### Computed electron affinity, band gap and ionisation energy of films that contain tellurium

Here we have 7 films that contain tellurium, and for each of them the electron affinity, band gap and ionisation energy as calculated with vdW-DF-cx. The calculations were run in SIESTA 5.4.2. For the structures themselves we relied on a previous relaxation with PBE.

```
crystal,crystal structure,film,electron affinity (eV),band gap (eV),ionisation energy (eV)
ZnBe3Te2S2(11-20),R3m,7.7 Å,3.409,2.21,5.6
MgTe(10-10),P6_3mc,8.0 Å,3.476,2.14,5.6
MgZn2Te3(11-20),P3m1,4.4 Å,2.745,2.84,5.6
Li2Te(110),antifluorite,11.5 Å,2.108,2.97,5.1
RbKLa2Te4(010),C2/m,4.7 Å,2.440,2.38,4.8
HfGeTe4(110),Cmc2_1,7.7 Å,4.305,0.45,4.8
Pb5Te4Se(100),C2/m,6.6 Å,3.891,0.60,4.5
```

There is an inverse tendency here: a larger electron affinity usually comes with a smaller band gap. The tendency does not always hold. For MgZn2Te3(11-20) the electron affinity is 2.745 eV, for RbKLa2Te4(010) it is 2.440 eV. The band gap of MgZn2Te3(11-20) is 2.84 eV, which is larger than the 2.38 eV of RbKLa2Te4(010). No crystal in the table exceeds HfGeTe4(110) in electron affinity, which reaches 4.305 eV there, and none falls below Li2Te(110), at 2.108 eV.